### Calculated maximum shift of a host atom, maximum gap near the Fermi level and outward shift of the neighbours of point defects in crystals that contain oxygen

This table holds calculated maximum shift of a host atom, maximum gap near the Fermi level and outward shift of the neighbours for 11 point defects in crystals that contain oxygen. I ran the calculations in the unnamed plane-wave code at the r2SCAN level.

| crystal | crystal structure | defect | max. shift of a host atom (Å) | max. gap near the Fermi level (eV) | mean outward shift of neighbours (Å) |
|---|---|---|---|---|---|
| Sr2ZrTiO6 | I4/m | Zr-on-Sr antisite, cell of 40 atoms | 0.82 | 3.2 | -0.14 |
| HfTiGe2O8 | Immm | O vacancy (next to 1 Ge, 1 Hf and 1 Ti), cell of 35 atoms | 0.63 | 1.7 | -0.12 |
| Mg2TiGeO6 | R3 | Ti-on-Mg antisite (site 2 of 2), cell of 40 atoms | 0.07 | 3.2 | -0.03 |
| K3TaO8 | I-42m | K vacancy (4-fold site), cell of 23 atoms | 0.10 | 3.9 | 0.02 |
| Mg7ZnO8 | Cmmm | Zn-on-Mg antisite (site 4 of 4), cell of 64 atoms | 0.03 | 4.4 | 0.02 |
| Na3ClO | Pm-3m | O vacancy, cell of 39 atoms | 0.06 | 1.5 | 0.06 |
| La5YO9 | Cm | O vacancy (site 4 of 9), cell of 44 atoms | 0.14 | 3.5 | 0.09 |
| Na2O | antifluorite | O vacancy, cell of 47 atoms | 0.13 | 1.7 | 0.13 |
| Mg5ZnO6 | Cm | Mg vacancy (site 4 of 5), cell of 35 atoms | 0.23 | 3.3 | 0.18 |
| Ba2LaTaO6 | R-3 | Ba vacancy, cell of 39 atoms | 0.39 | 4.1 | 0.38 |
| CaMo2PbO8 | I-4 | Mo vacancy (site 2 of 2), cell of 23 atoms | 0.71 | 1.3 | 0.48 |

I see no clear relation between the outward shift of the neighbours and the maximum shift of a host atom in this table.